### Results: mean nearest-neighbour distance, Debye temperature, longitudinal speed of sound and Young's modulus of crystals of space group Fm-3m

Listed below are 14 crystals of space group Fm-3m and their mean nearest-neighbour distance, Debye temperature, longitudinal speed of sound and Young's modulus, each computed in Quantum ESPRESSO 7.5 with PBEsol.

```
crystal    mean nearest-neighbour distance (Å)  elastic Debye temperature (K)  longitudinal speed of sound (km/s)  Young's modulus (GPa)
Mg2FeH6                                   1.70                          808.5                                7.67                 153.34
Li3P                                      2.55                          682.3                                7.68                  92.81
Ca2FeH6                                   1.78                          636.9                                6.65                 112.78
Ti6AlInC2                                 2.26                          610.4                                7.64                 260.27
Ba2TiMnO6                                 2.11                          607.3                                7.19                 286.69
SrGe2PbO6                                 2.07                          569.8                                6.53                 292.30
Ba2ScTaO6                                 2.18                          516.5                                6.44                 251.26
NbVIr6                                    2.72                          474.5                                5.87                 566.68
NbMo3                                     2.74                          444.5                                6.37                 294.26
Sr2FeH6                                   1.82                          440.8                                5.05                  86.86
Ca6Sb2AsN                                 2.66                          337.0                                5.09                  81.63
Sr6BiSbN2                                 2.79                          299.9                                4.39                  95.91
La6AlInN2                                 2.73                          295.3                                4.51                 112.07
AlPt7                                     2.75                          275.0                                4.41                 216.45
```

No tendency linking the longitudinal speed of sound to the Young's modulus could be identified from these data. Averaged over the 3 crystals that contain nitrogen, the Young's modulus is 96.54 GPa. For the remaining crystals the mean is 237.61 GPa. Descending the group for the exchanged element (Mg2FeH6 153.34 GPa, Ca2FeH6 112.78 GPa, Sr2FeH6 86.86 GPa), each step lowers the Young's modulus.